### Formation energy, elastic constant C44 and elastic constant C33 across crystals that contain gold

Calculations with PET-OMAD-S in UPET 0.3.1 gave the formation energy, elastic constant C44 and elastic constant C33 listed here. The table holds 9 crystals that contain gold.

| crystal | formation energy (eV/atom) | C44 (GPa) | C33 (GPa) |
|---|---|---|---|
| InAuSb2 (P3m1) | 0.1155 | 6.4 | 83 |
| CsAu3IN (P3m1) | 0.0977 | 6.9 | 11 |
| KAu3IN (P3m1) | 0.1411 | 8.5 | 18 |
| In2AuP3 (P3m1) | −0.0032 | 9.1 | 108 |
| RbAu3IN (P3m1) | 0.1266 | 9.7 | 14 |
| In2AuSn2 (I4/mmm) | −0.0517 | 15.7 | 59 |
| InAg6Au (P4/mmm) | −0.0436 | 45.3 | 143 |
| La2Al6AgAu (P4mm) | −0.5030 | 47.6 | 130 |
| ZrAu2 (I4/mmm) | −0.6417 | 63.5 | 267 |

Sort the crystals by formation energy. The elastic constant C33 then mostly falls along the list. So a higher formation energy tends to go with a lower elastic constant C33. The tendency does not hold for KAu3IN and CsAu3IN. The formation energy is 0.1411 eV/atom for KAu3IN and 0.0977 eV/atom for CsAu3IN. The elastic constant C33 is 18 GPa for KAu3IN and 11 GPa for CsAu3IN, so higher for KAu3IN. In2AuP3 and In2AuSn2 are another exception. The formation energy of In2AuP3 is higher, −0.0032 eV/atom against −0.0517 eV/atom. Yet its elastic constant C33 is higher: 108 GPa against 59 GPa. ZrAu2 has the highest elastic constant C33, at 267 GPa. CsAu3IN has the lowest, at 11 GPa. For the 3 crystals that contain iodine, the mean elastic constant C33 comes to 14 GPa. For all other crystals, it comes to 132 GPa. In the series KAu3IN 18 GPa, RbAu3IN 14 GPa, CsAu3IN 11 GPa, one element moves down its group. The elastic constant C33 falls steadily.